**Computed change in volume per atom and density of states near the Fermi level for point defects in crystals that contain copper**

This table holds change in volume per atom and density of states near the Fermi level for 7 point defects in crystals that contain copper. The calculations used PBEsol as implemented in the unnamed code.

```
crystal  crystal structure                      defect  change in volume (%)  DOS within 0.4 eV of the Fermi level (states/eV per atom)
CaCuO2              P4/mmm   N-doped, cell of 32 atoms                   0.4                                                        0.3
Al2Cu               I4/mcm                      25% Na                   8.4                                                        0.3
Ba2CuO3               Immm                     16.7% N                   0.6                                                        0.3
Cu                     fcc  In-doped, cell of 27 atoms                   3.0                                                        0.3
HfCu2P2              P-3m1  Sc-doped, cell of 30 atoms                   0.1                                                        0.1
KCu4S3              P4/mmm  Ba-doped, cell of 32 atoms                  -0.6                                                        0.4
Cu3AsS4              I-42m  Sn-doped, cell of 32 atoms                   1.4                                                        0.3
```

Of all crystals here, Al2Cu with 25% Na has the largest change in volume per atom (8.4 %) and Ba-doped KCu4S3 the smallest change in volume per atom (-0.6 %). The change in volume per atom and the density of states near the Fermi level show no clear relation in this table.